**Table: minimum direct gaps for crystals that contain hafnium**

Here are the calculated minimum direct gaps for 6 crystals that contain hafnium, obtained with rVV10 in VASP. Structure relaxation was done earlier, with PBEsol. Unlike the other columns, the mean atomic mass follows directly from the formula.

| crystal | structure | minimum direct gap (eV) | mean atomic mass (u) |
|---|---|---|---|
| Zr3HfO8 | I-42m | 4.23 | 48.35 |
| Hf3N4 | I-43d | 1.93 | 84.50 |
| HfSi2C3 | P3m1 | 1.10 | 45.12 |
| HfO2 | Pca2_1 | 4.62 | 70.16 |
| HfO2 | P2_1/c | 4.10 | 70.16 |
| Ba2HfO4 | I4/mmm | 3.53 | 73.88 |

The minimum direct gap ranges from 1.10 eV for HfSi2C3 to 4.62 eV for HfO2 (Pca2_1). Across these crystals, the minimum direct gap says little about the mean atomic mass.